Crystals of four elements: formation energy, mean nearest-neighbour distance and density

For 12 crystals of four elements, the formation energy, mean nearest-neighbour distance and density were calculated with PBE. The calculations were done in VASP. The table shows the results. The mean atomic mass column was not calculated. It comes from the formula of each crystal. We should note a known trend. PBE tends to overestimate volumes slightly. This makes the densities slightly too low. Calculations of this kind do not show whether all of these crystals can be made. Some of them exist only on paper.

```
crystal               formation energy (eV/atom)  mean atomic mass (u)  mean nearest-neighbour distance (Å)  density (g/cm³)
Cs5Sr2BiSb2 (I4mm)                       −0.5580                   129                                 3.78            4.204
Cs2Sr2Br3Cl3 (P-4m2)                     −2.2045                    79                                 3.16            3.211
Hg3Pb3Se4S2 (P4mm)                       −0.2547                   134                                 2.83            8.362
AlGa4In3Sb8 (P3m1)                       −0.1149                   102                                 2.72            5.196
Nb3Co3Ru5Mo (Pmm2)                       −0.1042                    88                                 2.64           10.379
InTlAsP (Pmm2)                           −0.0265                   106                                 2.64            6.056
AlGa3Sb2P2 (Pmm2)                        −0.2434                    68                                 2.49            4.464
K2ReCl2F4 (P4/mmm)                       −1.6465                    46                                 2.49            3.393
GaBiTeO2 (I4mm)                          −0.8305                    88                                 2.38            8.034
Cu6PdRhN2 (P4/mmm)                        0.2249                    62                                 2.10            8.818
Mg2Zn3Cd2O7 (R3m)                        −1.6143                    42                                 2.02            5.085
MgHfOs2C4 (P4mm)                          0.3595                    79                                 1.77           10.749
```

Most crystals with a higher mean atomic mass also show a larger mean nearest-neighbour distance. This does not have to hold for every pair. Comparing InTlAsP and Cs2Sr2Br3Cl3 shows an exception. The mean atomic mass is higher for InTlAsP (106 u) than for Cs2Sr2Br3Cl3 (79 u). The mean nearest-neighbour distance, however, is smaller for InTlAsP (2.64 Å) than for Cs2Sr2Br3Cl3 (3.16 Å). The largest mean nearest-neighbour distance in the table belongs to Cs5Sr2BiSb2 (3.78 Å). The smallest mean nearest-neighbour distance belongs to MgHfOs2C4 (1.77 Å).